Single layers compared by band gap and ionisation energy

Each row gives one of 7 single layers. The columns hold the band gap and ionisation energy, as calculated with PBE+D2 in Quantum ESPRESSO. The geometries used here come from an earlier relaxation with rev-vdW-DF2.

```
crystal,band gap (eV),ionisation energy (eV)
CrCl3,1.8,6.615
NiCl2,1.1,6.472
CdSnP2S6,1.9,5.708
GeSnPCl,1.1,5.568
MoSe2,1.5,5.295
InB2N3,3.2,5.217
MoTe2,1.1,4.863
```

In this set, the ionisation energy does not follow the band gap in any clear way.